This page collects defect formation energy, maximum shift of a host atom and maximum gap near the Fermi level for 14 point defects in crystals that contain silicon. All values come from PBEsol calculations in VASP.

| crystal | crystal structure | defect | defect formation energy (eV) | max. shift of a host atom (Å) | max. gap near the Fermi level (eV) |
|---|---|---|---|---|---|
| VCoSi | half-Heusler | Co-on-V antisite, cell of 24 atoms | 2.34 | 0.017 | 0.22 |
| HfPtSi | half-Heusler | Si vacancy, cell of 23 atoms | 3.87 | 0.076 | 0.60 |
| SiGeO4 | Pmmm | Si-on-Ge antisite (site 2 of 2), cell of 36 atoms | -3.22 | 0.081 | 3.01 |
| Mg2SiSnN4 | I-4 | Mg vacancy (site 1 of 2), cell of 31 atoms | 6.63 | 0.188 | 1.48 |
| SiO2 | rutile | H interstitial, cell of 25 atoms | 5.57 | 0.202 | 5.38 |
| LuScSi2O7 | C2 | O vacancy (site 4 of 4), cell of 32 atoms | 5.94 | 0.214 | 2.80 |
| SiSn3O8 | Cmmm | H interstitial, cell of 25 atoms | 0.93 | 0.283 | 1.31 |
| HfTiSi2O8 | P3 | O vacancy (site 4 of 4), cell of 35 atoms | 5.70 | 0.400 | 2.59 |
| SiGe2SnO8 | P2 | O vacancy (next to 1 Ge, 1 Si and 1 Sn), cell of 23 atoms | 4.04 | 0.529 | 1.83 |
| SiC | wurtzite | C interstitial, cell of 37 atoms | 6.62 | 0.633 | 0.52 |
| MgZnSi2O6 | R3 | O vacancy (next to 2 Si and 1 Zn), cell of 39 atoms | 5.53 | 0.703 | 3.35 |
| SiPb6O8 | P6_3mc | Si interstitial, cell of 31 atoms | -0.16 | 0.849 | 0.69 |
| SnSiO4 | Cmmm | O vacancy (next to 2 Si), +1.5% biaxial strain in the (001) plane, cell of 23 atoms | 3.65 | 0.850 | 2.20 |
| Zn4SiGeO8 | I-4 | Si interstitial, cell of 29 atoms | 1.90 | 1.501 | 2.11 |

For maximum gap near the Fermi level, the values run between 0.22 eV for the Co-on-V antisite in VCoSi and 5.38 eV for the H interstitial in SiO2. Across the table, maximum gap near the Fermi level and maximum shift of a host atom vary without a clear pattern between them. On average, the maximum gap near the Fermi level comes to 2.53 eV for the 10 crystals that contain oxygen and to 0.70 eV for the rest.

The defect energies assume neutral defects and atoms exchanged with the pure elements.